For 8 point defects in crystals that contain phosphorus, we calculated change in volume per atom and distance to the site's neighbours with GFN1-xTB as implemented in tblite, and the results are collected below.

```
crystal     crystal structure                                                              defect  change in volume (%)  mean distance to neighbours (Å)
Al2GaP3                    Cm                                                            12.5% Zn                 0.213                           2.5339
InP               zinc blende                                          Ru-doped, cell of 32 atoms                -1.591                           2.3173
AlInAsP                  P3m1                                           C-doped, cell of 36 atoms                -2.558                           2.2008
In3AsP2                    Cm                                                            16.7% Ru                -5.494                           2.3326
Al4As3P                   R3m  Ga-doped, +3% biaxial strain in the (0001) plane, cell of 32 atoms                 0.220                           2.5173
AlInP2                  I-42d                                          Ge-doped, cell of 32 atoms                -1.091                           2.4911
Al2In3As4P                R3m                                          Se-doped, cell of 30 atoms                 0.959                           2.4859
AlIn4As3P2                R3m                                                              25% Cd                 0.824                           2.6490
```

The distance to the site's neighbours and the change in volume per atom move in the same direction for most of these crystals, with a larger distance to the site's neighbours generally meaning a larger change in volume per atom. Look at Al2GaP3 with 12.5% Zn and Se-doped Al2In3As4P to see that the rule is not strict: Al2GaP3 with 12.5% Zn has a larger distance to the site's neighbours (2.5339 Å against 2.4859 Å), but a smaller change in volume per atom (0.213 % against 0.959 %). Of all entries, Se-doped Al2In3As4P has the largest change in volume per atom, at 0.959 %, and In3AsP2 with 16.7% Ru the smallest, at -5.494 %.